My calculations with PBE in SIESTA gave the band gaps of the 10 crystals of three elements shown in the table. All structures were taken from an earlier relaxation with r2SCAN. The mean atomic mass in the table is not a result of my calculations. It follows directly from the formula of each crystal.

| crystal | mean atomic mass (u) | band gap (eV) |
|---|---|---|
| ZrTiO4 (Pmmm) | 33.85 | 1.9 |
| Cs2PbCl6 (Fm-3m) | 76.19 | 1.3 |
| Cs5NaSe3 (P-62m) | 102.72 | 1.2 |
| BaCd2P2 (P-3m1) | 84.82 | 0.8 |
| Sc2GeTe4 (I-4m2) | 96.13 | 0.2 |
| W4Mo3N7 (P-6m2) | 80.09 | 0.0 |
| ZrTa5C6 (P-3m1) | 89.00 | 0.0 |
| W5Mo2C7 (Cm) | 85.37 | 0.0 |
| WSiC2 (P3m1) | 58.99 | 0.0 |
| HfSn3Se8 (Pm-3m) | 97.20 | 0.0 |

The mean atomic mass is almost equal for BaCd2P2 (84.82 u) and W5Mo2C7 (85.37 u). Their band gap, however, differs clearly: 0.8 eV for BaCd2P2 and 0.0 eV for W5Mo2C7. I could not find any clear relation between the mean atomic mass and the band gap in this table.